### Formation energy and band gap of crystals that contain oxygen

We look at 8 crystals that contain oxygen. The table gives their formation energy and band gap. The values were calculated in VASP 6.6.1 with rVV10. Note the mean atomic mass column. It is taken from the formula, not from the calculations.

```
crystal,structure,formation energy (eV/atom),band gap (eV),mean atomic mass (u)
H6C8O,P2_1,-0.160,2.7,8
H2C7O6,P-1,-0.265,1.8,12
MoO3,P2_1/c,-2.137,1.7,36
Hg2TeO3,Pma2,-0.691,1.7,96
TaSn2BiO6,Pmm2,-1.856,1.5,72
Pb4SO3,Pm,-0.966,1.3,114
SnO,wurtzite,-1.088,1.2,67
HfNb2Ge3O9,P4mm,-2.219,0.0,48
```

- The formation energy ranges from −2.219 eV/atom for HfNb2Ge3O9 to −0.160 eV/atom for H6C8O.
- The band gap and the formation energy mostly rise together. A crystal with a larger band gap usually has a higher formation energy.
- MoO3 has a larger band gap than Pb4SO3 (1.7 eV against 1.3 eV). Yet its formation energy is lower: −2.137 eV/atom against −0.966 eV/atom.